This table holds the maximum gap near the Fermi level and maximum atomic spin moment of 6 bismuth-doped crystals. All values were computed in CP2K at the LDA level. Before these calculations, the structures had been relaxed with PBE.

```
crystal    crystal structure                      defect  max. gap near the Fermi level (eV)  max. spin moment of an atom (μB)
Rb2TeS                    P3  Bi-doped, cell of 36 atoms                                 0.3                              0.67
KSbSe2                  P2/c  Bi-doped, cell of 32 atoms                                 0.5                              0.74
K2MnTe2                 Ibam  Bi-doped, cell of 30 atoms                                 0.6                              4.64
Mg2TiGeO6                 R3  Bi-doped, cell of 40 atoms                                 1.3                              0.20
TiZnO3                   R-3  Bi-doped, cell of 40 atoms                                 1.6                              0.19
GePbB2O6                 R-3  Bi-doped, cell of 40 atoms                                 3.1                              0.84
```

Knowing the maximum gap near the Fermi level of a crystal in this set says little about its maximum atomic spin moment. The maximum atomic spin moment is largest for Bi-doped K2MnTe2 (4.64 μB) and smallest for Bi-doped TiZnO3 (0.19 μB).